Here we have 9 crystals that contain ruthenium, and the table gives their volume per atom and density as we calculate them with PBE in VASP. The formula alone fixes the mean atomic mass, so that column needs no calculation.

<table>
<tr><th>crystal</th><th>structure</th><th>volume per atom (Å³)</th><th>mean atomic mass (u)</th><th>density (g/cm³)</th></tr>
<tr><td>IrRu4</td><td>I4/m</td><td>14.0</td><td>119.3</td><td>14.2</td></tr>
<tr><td>Ir3RuB2</td><td>P6/mmm</td><td>12.8</td><td>116.6</td><td>15.2</td></tr>
<tr><td>Hf2RuGe3</td><td>P-4m2</td><td>18.5</td><td>112.7</td><td>10.1</td></tr>
<tr><td>InRu2</td><td>cubic Laves</td><td>16.7</td><td>105.7</td><td>10.5</td></tr>
<tr><td>Ru5Mo</td><td>P-62m</td><td>14.1</td><td>100.2</td><td>11.8</td></tr>
<tr><td>VRu2Si6</td><td>Fm-3m</td><td>14.5</td><td>46.8</td><td>5.4</td></tr>
<tr><td>Al3Ru</td><td>Pm-3n</td><td>14.8</td><td>45.5</td><td>5.1</td></tr>
<tr><td>Li4Ru</td><td>Im-3m</td><td>19.3</td><td>25.8</td><td>2.2</td></tr>
<tr><td>Li6Ru</td><td>Fm-3m</td><td>16.4</td><td>20.4</td><td>2.1</td></tr>
</table>

Volume per atom and density tend to pull in opposite directions here: a larger volume per atom usually comes with a lower density. Not every pair follows it. Hf2RuGe3 has a volume per atom of 18.5 Å³ and Al3Ru one of 14.8 Å³, but the density of Hf2RuGe3 is 10.1 g/cm³, which is higher than the 5.1 g/cm³ of Al3Ru. Hf2RuGe3 wins on density over Al3Ru despite its larger volume per atom, because its atoms weigh more on average (112.7 u against 45.5 u). Density is mean atomic mass divided by volume per atom, and here the mass wins. The volume per atom runs from 12.8 Å³ for Ir3RuB2 up to 19.3 Å³ for Li4Ru.